Calculations with r2SCAN in VASP 6.6.1 provided the density, volume per atom, density of states near the Fermi level and band gap of 7 crystals of space group R3m, which are listed in the table below.

```
crystal     density (g/cm³)  volume per atom (Å³)  DOS within 0.2 eV of the Fermi level (states/eV per atom)  band gap (eV)
ZnGeAs2                 5.2                 22.78                                                       0.13           0.00
Hf2Ti2NbC5              8.9                 11.34                                                       0.21           0.00
GaAuBrN                 8.4                 17.89                                                       0.32           0.00
HfTi2Nb2N5              8.4                 10.43                                                       0.37           0.00
ZrTi2Ta2N5              9.8                 10.50                                                       0.41           0.00
Ti2CoRuSb2              7.7                 17.97                                                       0.85           0.00
Mn2NiCu                 9.0                 10.70                                                       1.19           0.00
```

For most pairs of crystals, the one with the larger volume per atom has the lower density. Mn2NiCu and HfTi2Nb2N5 run against this tendency. Mn2NiCu has the larger volume per atom of the two (10.70 Å³ and 10.43 Å³), while its density is higher (9.0 g/cm³ and 8.4 g/cm³). Mn2NiCu is denser than HfTi2Nb2N5 even though each of its atoms occupies more volume. The reason is the higher mean atomic mass of Mn2NiCu, 58.0 u, against 53.0 u for HfTi2Nb2N5. With 9.8 g/cm³, the density of ZrTi2Ta2N5 is the highest in the table. That of ZnGeAs2, 5.2 g/cm³, is the lowest.